Computed effective hole mass and band gap for a set of crystals of space group Cm

For 9 crystals of space group Cm we collect here the effective hole mass and band gap, obtained from calculations with r2SCAN in VASP 6.6.1. These calculations start from structures previously relaxed with PBEsol. It should be kept in mind that the mean atomic mass follows from the formula alone and is not a computed result.

\begin{tabular}{lrrr}
\hline
crystal & mean atomic mass (u) & hole mass (mₑ) & band gap (eV) \\
\hline
AlGa2BN4 & 29.16 & 0.72 & 3.240 \\
YAl2InN4 & 39.21 & 1.55 & 1.947 \\
Mg3CdO4 & 31.17 & 2.32 & 1.925 \\
Al5InP6 & 36.30 & 0.35 & 1.905 \\
Al4AsP3 & 34.47 & 0.34 & 1.793 \\
Al5Sb2As2P & 55.92 & 0.35 & 1.274 \\
AlGa2SbAs2 & 73.01 & 0.14 & 0.674 \\
In4Te2SeS & 103.19 & 0.24 & 0.365 \\
InSbTe2Se & 114.15 & 0.43 & 0.304 \\
\hline
\end{tabular}

There is a general tendency for the band gap to be smaller where the mean atomic mass is higher. The tendency breaks down for YAl2InN4 and Al4AsP3: YAl2InN4 has the higher mean atomic mass of the two (39.21 u against 34.47 u), yet its band gap (1.947 eV) is larger than that of Al4AsP3 (1.793 eV).